Below are 13 crystals that contain titanium with their elastic constant C12 and shear modulus. All values are calculated, with PET-OMat-S in UPET.

```
crystal,C12 (GPa),shear modulus (GPa)
TiAl2GaSb4 (P-4m2),23.06,15.72
Li2TiAl (Heusler),41.08,39.16
Li2TiAu (P4/mmm),50.12,21.43
TiNbSiC (R3m),107.64,47.58
Ti2CoCu (P4/nmm),111.66,61.49
Ti3Au (Cu3Au type),117.38,29.22
Ti2AlMo (Heusler),125.16,46.57
TiAlNiRu (P4mm),126.85,87.89
TiAlWMo (P4mm),135.73,78.45
TiTaAlMo (F-43m),152.37,40.39
Ti2RuBiO6 (R3),154.65,49.52
Ti4MoN5 (R-3m),175.19,132.97
TiWN (I4_1md),183.12,81.23
```

No crystal here has a shear modulus above that of Ti4MoN5 (132.97 GPa) or below that of TiAl2GaSb4 (15.72 GPa). Crystals with a higher elastic constant C12 mostly have a higher shear modulus as well. One deviation concerns TiTaAlMo and Ti2CoCu: with 152.37 GPa against 111.66 GPa, TiTaAlMo has the higher elastic constant C12, yet its shear modulus, 40.39 GPa, is lower than the 61.49 GPa of Ti2CoCu.